For each of 8 phosphorus-doped crystals, the table gives the substitution energy, distance to the site's neighbours, maximum gap near the Fermi level and change in volume per atom as calculated with rVV10 in the unnamed plane-wave code.

```
crystal,crystal structure,defect,substitution energy (eV),mean distance to neighbours (Å),max. gap near the Fermi level (eV),change in volume (%)
W2Mo2Te5Se2S,Cm,"P-doped, cell of 24 atoms",0.130,2.43,0.3,-1.376
WMo2Te4Se2,P3m1,"P-doped, cell of 63 atoms",0.367,2.41,0.3,-0.512
GeSnBi4Te8,C2/m,"P-doped, cell of 28 atoms",1.081,2.78,0.4,-2.220
Sb2TeSe2,R3m,"P-doped, cell of 35 atoms",1.317,2.93,0.2,-1.123
GeS,Pnma,"P-doped, cell of 32 atoms",1.789,2.46,1.1,-0.679
SnS,Pnma,"P-doped, +2.4% biaxial strain in the (100) plane, cell of 32 atoms",1.947,2.72,0.9,-0.895
HgO,Pnma,"P-doped, cell of 32 atoms",2.050,2.38,0.3,2.808
SrBi2O4,C2/m,"P-doped, cell of 28 atoms",4.751,2.56,1.0,9.229
```

Crystals with a higher substitution energy tend to have a larger change in volume per atom. The trend does not hold for P-doped Sb2TeSe2 relative to P-doped WMo2Te4Se2: substitution energy 1.317 eV against 0.367 eV, change in volume per atom −1.123 % against −0.512 %. The crystal with the higher substitution energy thus has the smaller change in volume per atom. The 4 crystals that contain tellurium have a mean change in volume per atom of −1.308 %, the remaining ones 2.616 %. Of the crystals listed, P-doped SrBi2O4 has the largest change in volume per atom (9.229 %) and P-doped GeSnBi4Te8 the smallest (−2.220 %). The defects are neutral. Their energies refer to atoms exchanged with the pure elements.